# Outward shift of the neighbours and defect formation energy of point defects in crystals that contain ruthenium

The table lists the outward shift of the neighbours and defect formation energy of 17 point defects in crystals that contain ruthenium, calculated with PBEsol in VASP 6.6.1.

| crystal | crystal structure | defect | mean outward shift of neighbours (Å) | defect formation energy (eV) |
|---|---|---|---|---|
| TiRuTe | half-Heusler | Te vacancy, cell of 23 atoms | 0.00 | 5.38 |
| TiAlRu2 | Heusler | Ti vacancy, cell of 31 atoms | −0.06 | 4.73 |
| TiNbRu2O8 | Cmm2 | Ru vacancy (site 1 of 2), cell of 23 atoms | 0.14 | 3.55 |
| Al2RhRu | P4/mmm | Rh vacancy, cell of 31 atoms | −0.03 | 2.56 |
| RuReB4 | P-6m2 | B vacancy (site 1 of 2), cell of 23 atoms | −0.06 | 2.44 |
| Ir6Ru | C2/m | Ir vacancy (next to 9 Ir and 3 Ru), cell of 27 atoms | −0.03 | 2.28 |
| PtRuO4 | Cmmm | Pt vacancy, cell of 23 atoms | 0.09 | 2.24 |
| Y2CoRu3 | R-3m | Ru vacancy, cell of 23 atoms | 0.00 | 1.76 |
| Al2Ru | Fddd | Ru vacancy, cell of 23 atoms | −0.01 | 1.47 |
| RuSb2 | Pnnm | Ru vacancy, cell of 23 atoms | −0.06 | 1.06 |
| Ru4Si3Ge | R3 | Ge-on-Si antisite, cell of 32 atoms | 0.02 | 0.83 |
| Al2CoRu | Heusler | Al-on-Co antisite, cell of 32 atoms | 0.11 | 0.69 |
| RuC2 | Pmmn | Ru vacancy, cell of 23 atoms | 0.33 | 0.59 |
| Al4CuRu | R-3m | Cu-on-Ru antisite, cell of 24 atoms | 0.03 | 0.36 |
| TaNbRu6 | P4/mmm | Nb-on-Ta antisite, cell of 32 atoms | 0.00 | 0.19 |
| Ir5Ru3 | Amm2 | Ru-on-Ir antisite (site 3 of 3), cell of 32 atoms | −0.01 | −0.11 |
| TiNbRu2 | Heusler | Ti-on-Nb antisite, cell of 32 atoms | −0.02 | −1.27 |

Sorting by defect formation energy gives no clear order in outward shift of the neighbours. At the extremes of defect formation energy stand the Te vacancy in TiRuTe with 5.38 eV and the Ti-on-Nb antisite in TiNbRu2 with −1.27 eV.